Table of mean nearest-neighbour distance, interlayer binding energy and layer spacing for sheets that contain iodine

This data set lists the mean nearest-neighbour distance, interlayer binding energy and layer spacing of 6 sheets that contain iodine. All values were calculated with PBE+D3(BJ) in Quantum ESPRESSO.

```json
[
  {"crystal": "CuI", "form": "parallel, I over I", "mean nearest-neighbour distance (Å)": 2.59, "binding energy of the two layers (J/m²)": 0.2254, "layer spacing (Å)": 7.729},
  {"crystal": "Zn2PI", "form": "parallel, I over I", "mean nearest-neighbour distance (Å)": 2.40, "binding energy of the two layers (J/m²)": 0.3218, "layer spacing (Å)": 7.023},
  {"crystal": "Al2GeI2", "form": "turned 180°, I over Al", "mean nearest-neighbour distance (Å)": 2.74, "binding energy of the two layers (J/m²)": 0.2716, "layer spacing (Å)": 9.922},
  {"crystal": "Cd2AsI", "form": "turned 180°, I over a hollow", "mean nearest-neighbour distance (Å)": 2.69, "binding energy of the two layers (J/m²)": 0.2875, "layer spacing (Å)": 7.264},
  {"crystal": "PbI2", "form": "parallel, I over a deeper I", "mean nearest-neighbour distance (Å)": 3.24, "binding energy of the two layers (J/m²)": 0.1953, "layer spacing (Å)": 7.038},
  {"crystal": "CdI2", "form": "parallel, I over Cd", "mean nearest-neighbour distance (Å)": 3.00, "binding energy of the two layers (J/m²)": 0.2107, "layer spacing (Å)": 6.880}
]
```

The values of layer spacing span from 6.880 Å (CdI2) up to 9.922 Å (Al2GeI2). There is no discernible trend connecting layer spacing with mean nearest-neighbour distance in this set. Zn2PI and PbI2 have nearly the same layer spacing (7.023 Å and 7.038 Å) but clearly different values of mean nearest-neighbour distance (2.40 Å and 3.24 Å).